**Results for crystals that contain chlorine: transverse speed of sound, minimum optical phonon frequency, density and shear modulus**

Using VASP at the LDA level, we obtain the transverse speed of sound, minimum optical phonon frequency, density and shear modulus of 9 crystals that contain chlorine, listed in the table.

```
crystal	structure	transverse speed of sound (km/s)	min. optical phonon at Γ (cm⁻¹)	density (g/cm³)	shear modulus (GPa)
CaCl2	fluorite	2.55	176.40	2.650	17.2
CaClF	P4/nmm	3.30	155.88	3.298	35.9
SrCl2	fluorite	2.23	155.67	3.330	16.6
Cs2ICl	R-3m	1.26	52.90	3.989	6.3
CuSbCl4	P2/m	1.64	54.51	4.056	10.9
Cs2Sn2Br3Cl3	Cm	1.61	14.49	4.134	10.7
BaCaCl2F2	P4mm	2.50	104.91	4.233	26.5
Sr2NCl	R-3m	2.86	113.71	4.319	35.4
Tl2TeCl6	Fm-3m	1.37	-45.11	5.378	10.2
```

The minimum optical phonon frequency is highest for CaCl2, at 176.40 cm⁻¹, and lowest for Tl2TeCl6, at −45.11 cm⁻¹. In most cases a higher transverse speed of sound comes with a higher minimum optical phonon frequency. CaClF departs from this tendency. Its transverse speed of sound is higher than that of CaCl2 (3.30 km/s against 2.55 km/s), but its minimum optical phonon frequency is lower (155.88 cm⁻¹ against 176.40 cm⁻¹). A negative value in the frequency column marks an imaginary mode. Where such a mode appears, the structure does not remain stable in this form.